Computed change in volume per atom and distance to the site's neighbours for a set of point defects in crystals that contain fluorine

Listed below are 11 point defects in crystals that contain fluorine and their change in volume per atom and distance to the site's neighbours, each computed in UPET with PET-OMAD-S.

| crystal | crystal structure | defect | change in volume (%) | mean distance to neighbours (Å) |
|---|---|---|---|---|
| Na2CaOF2 | P4/mmm | Ag-doped, cell of 24 atoms | -0.196 | 2.3403 |
| Ba6NO3F2 | C2/m | La-doped, cell of 36 atoms | -1.007 | 2.7389 |
| KHF2 | I4/mcm | Rb-doped, cell of 32 atoms | 1.893 | 2.8320 |
| CdF2 | fluorite | In-doped, cell of 24 atoms | -0.044 | 2.2261 |
| BaZnAsF | P4/nmm | 25% Te | 4.516 | 2.8048 |
| Rb2SnF6 | P-3m1 | Ba-doped, cell of 27 atoms | -2.398 | 2.9017 |
| Ta2O2F3 | C2/c | Nb-doped, cell of 28 atoms | 0.031 | 2.0905 |
| Ag2F | CdI2 type | 25% H | -1.155 | 2.4278 |
| ZrNbF6 | Fm-3m | Sc-doped, cell of 32 atoms | -1.329 | 2.0572 |
| H4NF | P6_3mc | 12.5% O | 0.838 | 1.1577 |
| RbAgF3 | I4/mcm | 16.7% O | -0.479 | 1.9629 |

The distances to the site's neighbours range from 1.1577 Å for H4NF with 12.5% O to 2.9017 Å for Ba-doped Rb2SnF6. For the crystals listed here, the change in volume per atom and the distance to the site's neighbours appear to be unrelated.